# Values of distance to the site's neighbours, density of states near the Fermi level and change in volume per atom for point defects in crystals that contain tungsten

This table lists the distance to the site's neighbours, density of states near the Fermi level and change in volume per atom of 16 point defects in crystals that contain tungsten, calculated with r2SCAN in the unnamed code.

```
crystal,crystal structure,defect,mean distance to neighbours (Å),DOS within 0.4 eV of the Fermi level (states/eV per atom),change in volume (%)
RuWO5,Amm2,"10% N, +0.75% biaxial strain in the (100) plane",1.84,0.3,-0.6
Ti7WC4,R3m,"Cl-doped, cell of 24 atoms",2.30,0.7,2.3
WMo2,CdI2 type,"Zr-doped, cell of 27 atoms",2.79,0.5,1.1
Ta3WMo2,Amm2,25% Ag,2.98,0.8,0.8
W3Mo2,Fmmm,16.7% Nb,2.77,0.5,1.1
HfW2,cubic Laves,"Re-doped, cell of 24 atoms",2.67,0.4,-0.5
Co3W,P6_3/mmc,"Nb-doped, cell of 24 atoms",2.56,0.6,0.2
WN,P6_3/mmc,"Sb-doped, cell of 32 atoms",2.42,0.3,2.8
WSiC2,P3m1,16.7% Sc,2.14,0.3,2.0
IrWO5,Amm2,"Mo-doped, cell of 28 atoms",1.94,0.3,-0.1
Nb4WMo3,P4/mmm,"Ta-doped, cell of 32 atoms",2.82,0.7,0.4
WB,I4_1/amd,25% Ta,2.38,0.3,2.0
NbCrW2N4,P3m1,12.5% S,2.41,0.5,5.0
Ta5W4Mo,P4/mmm,"Hf-doped, cell of 40 atoms",2.82,0.8,0.4
WB2,P6_3/mmc,"Mn-doped, cell of 48 atoms",2.30,0.3,-0.9
W2B,I4/mcm,"Cr-doped, cell of 24 atoms",2.72,0.5,-1.3
```

Ta3WMo2 with 25% Ag comes out on top for distance to the site's neighbours with 2.98 Å, while RuWO5 with 10% N sits at the bottom with 1.84 Å. The distance to the site's neighbours and the density of states near the Fermi level mostly move together, so a larger distance to the site's neighbours usually means a higher density of states near the Fermi level. Compare Re-doped HfW2 with Cl-doped Ti7WC4. Although the distance to the site's neighbours of Re-doped HfW2 is larger (2.67 Å against 2.30 Å), its density of states near the Fermi level is lower, at 0.4 states/eV per atom against 0.7 states/eV per atom. Zr-doped WMo2 and Hf-doped Ta5W4Mo nearly match in distance to the site's neighbours (2.79 Å and 2.82 Å), while their values of density of states near the Fermi level, 0.5 states/eV per atom and 0.8 states/eV per atom, are clearly apart. The mean distance to the site's neighbours is 2.84 Å across the 5 crystals that contain molybdenum, compared with 2.33 Å across the others.